For 16 crystals that contain silicon, the formation energy and volume per atom were calculated with TPSS. The calculations were run in VASP, and the results are collected in the table below. Mean atomic masses are taken from the formula of each crystal.

```
crystal     structure  formation energy (eV/atom)  volume per atom (Å³)  mean atomic mass (u)
SiC                Cm                        0.26                10.595                  20.0
TiSi2C3        P6_3mc                       −0.23                11.311                  23.3
TiSiC2         P6_3mc                       −0.17                11.791                  25.0
In2Si2O7         C2/m                       −2.32                12.271                  36.2
Mo3SiC4         P-43m                        0.46                12.289                  45.5
Hf2SiN4         P-3m1                       −0.97                13.383                  63.0
Ti3VSi4          Pmmm                       −0.53                13.838                  38.4
Ni3PtSiPb        P3m1                       −0.14                14.246                 101.1
TiNbSi2Ge2       F222                       −0.52                15.102                  57.0
PdPtSiGe       Pmc2_1                       −0.51                15.653                 100.6
Si5Sn            P3m1                        0.12                22.491                  43.2
SiGe3           P-3m1                        0.03                22.709                  61.5
MgSiAs2         I-42d                       −0.34                23.797                  50.6
BaSi2          P6/mmm                       −0.39                24.705                  64.5
SiPbAs2         I-42d                        0.02                24.798                  96.3
BaSi2       CdI2 type                       −0.41                25.147                  64.5
```

Where the volume per atom is larger, the mean atomic mass is mostly higher too. The tendency does not hold for Si5Sn and Hf2SiN4. Of the two, Si5Sn has the larger volume per atom, at 22.491 Å³ compared with 13.383 Å³. Its mean atomic mass, however, is lower: 43.2 u compared with 63.0 u. The volume per atom ranges from 10.595 Å³ for SiC to 25.147 Å³ for BaSi2 (CdI2 type).

These calculations say nothing about whether every crystal listed can be made. Some of the crystals exist only on paper.